Density, volume per atom and c-axis lattice thermal conductivity at 300 K across crystals that contain sulfur

The density, volume per atom and c-axis lattice thermal conductivity at 300 K below are computed values. We got them with PBEsol in VASP 6.6.1, for 6 crystals that contain sulfur. One column doesn't come from the calculations: the mean atomic mass. You get that from the formula.

```
crystal           density (g/cm³)  volume per atom (Å³)  c-axis lattice thermal conductivity at 300 K (W/(m K))  mean atomic mass (u)
Cd2SeS (P3m1)                5.26                  26.5                                                     7.7                 83.96
Y2SO2 (P-3m1)                5.02                  16.0                                                    12.1                 48.37
ScBS3 (R-3c)                 2.69                  18.7                                                     3.6                 30.39
KYS2 (R-3m)                  3.18                  25.1                                                     2.9                 48.03
MgZn2SeS2 (P3m1)             3.86                  21.4                                                     9.9                 49.69
Mg3ZnS4 (R-3m)               3.26                  17.0                                                     2.2                 33.32
```

For the density, the two ends are Cd2SeS at 5.26 g/cm³ and ScBS3 at 2.69 g/cm³. Now compare the density with the mean atomic mass. A higher density mostly comes with a higher mean atomic mass. The trend isn't perfect. Compare Y2SO2 with MgZn2SeS2. Density: 5.02 g/cm³ and 3.86 g/cm³. Mean atomic mass: 48.37 u and 49.69 u. So Y2SO2 has the higher density, but its mean atomic mass is lower. MgZn2SeS2 has heavier atoms than Y2SO2. Still, MgZn2SeS2 is the less dense one. That is because its atoms take up more room: 21.4 Å³ per atom against 16.0 Å³. The volume difference is the whole story here.